In this example we computed the electron affinity and band gap of 12 films with (11-20) faces. Every calculation used HSE06@PBE and was run in GPAW 26.7.0. We did not relax the structures in this step. They had already been relaxed with LDA.

```
crystal           crystal structure   film  electron affinity (eV)  band gap (eV)
MgZnSe2(11-20)                  R3m  8.1 Å                     3.2           3.36
Zn2CdSe3(11-20)                P3m1  6.1 Å                     3.5           2.77
GaAlSb2(11-20)                  R3m  8.6 Å                     3.8           1.14
AlGaInAs3(11-20)               P3m1  8.1 Å                     3.8           1.69
LiNbO3(11-20)                   R3c  5.1 Å                     2.3           5.50
MgZnO2(11-20)                  R-3m  5.9 Å                     3.4           2.84
ZnSiN2(11-20)                   R3m  4.5 Å                     4.2           2.36
LiGaO2(11-20)                  R-3m  5.8 Å                     3.0           4.27
BaCa2Sb2(11-20)               P-3m1  5.1 Å                     2.1           1.82
Sr2CaF6(11-20)                P-3m1  5.9 Å                     0.8           7.28
MgHgS2(11-20)                   R3m  6.1 Å                     3.7           2.81
GaAlN2(11-20)                  P3m1  9.4 Å                     2.9           3.72
```

The band gap was largest for Sr2CaF6(11-20) at 7.28 eV and smallest for GaAlSb2(11-20) at 1.14 eV. The band gap and the electron affinity tended to move in opposite directions. Crystals whose band gap was larger mostly had an electron affinity that was smaller. The trend did not hold for every pair. MgZnSe2(11-20) had the larger band gap (3.36 eV against 1.82 eV), yet its electron affinity (3.2 eV) was larger than that of BaCa2Sb2(11-20) (2.1 eV).